## Results for crystals that contain calcium: volume per atom, band gap and density

The values below are volume per atom, band gap and density of 7 crystals that contain calcium, computed with PBEsol+U as implemented in the unnamed plane-wave code.

```
crystal	structure	volume per atom (Å³)	band gap (eV)	density (g/cm³)
CaWO4	I4_1/amd	14.879	4.40	5.4
BaCaZr2O6	Fm-3m	14.203	3.23	5.3
Ca2CrWO8	I-4m2	14.201	2.82	4.3
BaCaHf2O6	Fm-3m	13.963	3.61	7.5
CaCrO4	I4_1/amd	13.495	2.26	3.2
Ca2TiSnO6	P4/mmm	12.215	2.24	4.7
BaCaTi2O6	Fm-3m	12.055	2.31	5.1
```

Of all entries, CaWO4 has the largest volume per atom, 14.879 Å³, and BaCaTi2O6 the smallest, 12.055 Å³. Most crystals with a larger volume per atom also show a larger band gap, although the pattern is not strict.

Against this tendency, BaCaZr2O6 combines a larger volume per atom than BaCaHf2O6 (14.203 Å³ against 13.963 Å³) with a band gap that is smaller (3.23 eV against 3.61 eV). Down one group, with everything else unchanged, the volume per atom changes direction along the way: BaCaTi2O6 12.055 Å³, BaCaZr2O6 14.203 Å³, BaCaHf2O6 13.963 Å³.